## Computed longitudinal speed of sound, lattice parameter a and density of states near the Fermi level across crystals of space group P-3m1 that contain antimony

Listed are 7 crystals of space group P-3m1 that contain antimony together with their longitudinal speed of sound, lattice parameter a and density of states near the Fermi level. The numbers come from calculations with PBEsol, run in VASP.

```
crystal,longitudinal speed of sound (km/s),a (Å),DOS within 0.2 eV of the Fermi level (states/eV per atom)
SrCd2Sb2,3.3,4.709,0.024
Zn2CdSb2,3.4,4.265,0.259
CuPtSb2,3.8,4.195,0.348
AlIn2SbP2,4.4,3.780,0.365
NiCuSb2,4.4,4.046,0.385
CuPdSb2,4.1,4.162,0.394
AlIn2Sb3,3.4,4.213,0.577
```

Among these crystals, 3 contain copper. Their mean longitudinal speed of sound is 4.1 km/s, while the rest have a mean longitudinal speed of sound of 3.6 km/s. By and large, the longitudinal speed of sound and the lattice parameter a move in opposite directions here: where the longitudinal speed of sound is higher, the lattice parameter a is usually smaller.